Table of density of states near the Fermi level and work function for films that contain tungsten

For 8 films that contain tungsten, the density of states near the Fermi level and work function were calculated at the PBE level using Quantum ESPRESSO. The results are collected in the following table.

| crystal | crystal structure | film | DOS within 0.2 eV of the Fermi level (states/eV per atom) | work function (eV) |
|---|---|---|---|---|
| TaWN2(11-20) | P3m1 | 4.6 Å | 0.374 | 3.5 |
| Ta5WC6(010) | Cmmm | 13.4 Å | 0.390 | 3.8 |
| TaW2(10-10) | P-3m1 | 11.8 Å | 0.682 | 4.2 |
| WMo(010) | Cmmm | 13.5 Å | 0.684 | 4.6 |
| WMoC(001) | P2_1/c | 6.1 Å | 0.729 | 4.3 |
| NbW2Mo3(010) | Amm2 | 9.0 Å | 0.764 | 4.6 |
| AuW3(111) | – | 7 Å, Au at the surface | 0.920 | 4.8 |
| TaW2CN2(010) | Amm2 | 4.4 Å | 0.941 | 4.5 |

Reading down the density of states near the Fermi level column, the highest value is that of TaW2CN2(010), 0.941 states/eV per atom, and the lowest value is that of TaWN2(11-20), 0.374 states/eV per atom. Crystals with a larger work function tend to have a higher density of states near the Fermi level as well. The trend does not hold for every pair. WMo(010) has the larger work function (4.6 eV against 4.5 eV), yet its density of states near the Fermi level is lower than that of TaW2CN2(010) (0.684 states/eV per atom against 0.941 states/eV per atom).